**Point defects in crystals that contain carbon, maximum shift of a host atom and defect formation energy**

I calculated the maximum shift of a host atom and defect formation energy of 13 point defects in crystals that contain carbon with LDA in GPAW 26.7.0, and the table below lists the results.

| crystal | crystal structure | defect | max. shift of a host atom (Å) | defect formation energy (eV) |
|---|---|---|---|---|
| HfC | rock salt | Hf vacancy, cell of 31 atoms | 0.1 | 9.7 |
| C | R-3m | C interstitial, cell of 37 atoms | 0.1 | 8.6 |
| TiTaNbC3 | I4mm | Ta vacancy, cell of 29 atoms | 0.1 | 6.2 |
| Ga2CS | R3m | Ga vacancy (4-fold site), cell of 27 atoms | 0.3 | 3.3 |
| Hf2InC | P6_3/mmc | C interstitial, cell of 33 atoms | 0.2 | 2.6 |
| Si7Ge6C | Cm | Si vacancy (site 5 of 7), cell of 27 atoms | 0.6 | 2.5 |
| Si2Ge3C | P3m1 | Ge vacancy (next to 3 Ge and 1 Si), cell of 23 atoms | 0.4 | 1.4 |
| TiAlWC | P-3m1 | W vacancy, cell of 31 atoms | 0.1 | 1.1 |
| TiC | zinc blende | C vacancy, cell of 31 atoms | 0.0 | 0.4 |
| TaNbWC3 | I4mm | Ta-on-Nb antisite, cell of 30 atoms | 0.1 | -0.1 |
| Si4GeC | Imm2 | C vacancy, cell of 29 atoms | 0.3 | -0.2 |
| Si2GeC | R3m | Si-on-Ge antisite (site 1 of 2), cell of 32 atoms | 0.1 | -0.3 |
| Ge3C | P3m1 | C vacancy, cell of 35 atoms | 1.5 | -1.0 |

The highest defect formation energy here belongs to the Hf vacancy in HfC, at 9.7 eV. At the other end is the C vacancy in Ge3C, with -1.0 eV. As far as I can tell, the defect formation energy and the maximum shift of a host atom vary independently in this table.